### Calculated longitudinal speed of sound, elastic constant C44 and mean nearest-neighbour distance of crystals that contain manganese

The following table holds the longitudinal speed of sound, elastic constant C44 and mean nearest-neighbour distance of 7 crystals that contain manganese. All values come from calculations with r2SCAN in the unnamed code.

```
crystal   structure  longitudinal speed of sound (km/s)  C44 (GPa)  mean nearest-neighbour distance (Å)
MnCoRhGe      F-43m                               5.690     108.71                                 2.55
MnCo2Sb     Heusler                               5.704     113.61                                 2.59
MnGaCo2     Heusler                               6.065     157.83                                 2.46
Mn4Co3Pt     P4/mmm                               5.789     124.00                                 2.50
Mn2N          P-31m                               7.345     125.40                                 1.96
Mn4GeTe5       R-3m                               4.031      35.53                                 2.94
MnFePd6       Fm-3m                               4.968      91.83                                 2.74
```

The mean nearest-neighbour distance and the longitudinal speed of sound tend to run in opposite directions: where the mean nearest-neighbour distance is larger, the longitudinal speed of sound is usually lower. MnCo2Sb departs from this tendency. Its mean nearest-neighbour distance is larger than that of MnCoRhGe (2.59 Å against 2.55 Å), but its longitudinal speed of sound is higher (5.704 km/s against 5.690 km/s).